### Calculated density and shortest interatomic distance for crystals with the rock-salt structure that contain antimony

Using the unnamed code with PBEsol, we computed the density and shortest interatomic distance of 6 crystals with the rock-salt structure that contain antimony. The results are listed in the table. The mean atomic mass was not calculated in the runs. It was worked out from the chemical formula.

```
crystal  density (g/cm³)  mean atomic mass (u)  shortest distance (Å)
LaSb                 6.4                 130.3                   3.23
GaSb                 6.9                  95.7                   2.85
SnSb                 7.1                 120.2                   3.04
InSb                 7.2                 118.3                   3.02
SbN                  7.6                  67.9                   2.46
FeSb                 8.1                  88.8                   2.63
```

Of all the crystals in the table, LaSb had the largest shortest interatomic distance (3.23 Å), and SbN had the smallest shortest interatomic distance (2.46 Å). I found that the shortest interatomic distance and the mean atomic mass put the crystals in the same order, with no exceptions.